## Computed minimum direct gap and volume per atom for crystals that contain zinc

For 13 crystals that contain zinc, the minimum direct gap and volume per atom were calculated with rev-vdW-DF2 using Quantum ESPRESSO, and the results are given in the following table. No calculation was needed for the mean atomic mass, which was derived from the formula of each crystal.

```
crystal,minimum direct gap (eV),mean atomic mass (u),volume per atom (Å³)
ZnSnTeSe (P-6m2),0.39,98,34.897
ZnPbSeS (P-6m2),0.99,96,29.216
ZnPb2O3 (P4/nmm),1.16,88,18.738
ZnPbS2 (R3m),1.58,84,26.130
ZnPbNCl (P3m1),1.73,81,22.739
ZnGeSeS (P-6m2),0.53,62,26.556
ZnIn2S4 (R3m),0.16,60,23.059
ZnIn2S4 (P6_3mc),0.15,60,23.060
ZnSn2O3 (P4mm),1.56,58,17.530
ZnGeCl6 (C2),2.22,44,23.216
ZnO (P4_2/mnm),0.73,41,12.594
KZnF3 (cubic perovskite),5.39,32,13.570
Zn3H4O5 (P-3m1),1.72,23,8.541
```

A larger volume per atom was usually found in the crystals whose mean atomic mass was higher. This tendency did not hold for ZnPb2O3 and ZnGeCl6. Although ZnPb2O3 had the higher mean atomic mass (88 u against 44 u), its volume per atom of 18.738 Å³ was smaller than the 23.216 Å³ of ZnGeCl6. No crystal in the table exceeded ZnSnTeSe in volume per atom (34.897 Å³), and none fell below Zn3H4O5 (8.541 Å³). Not all of these crystals were necessarily accessible in practice. The calculations did not address this, and some structures were purely hypothetical.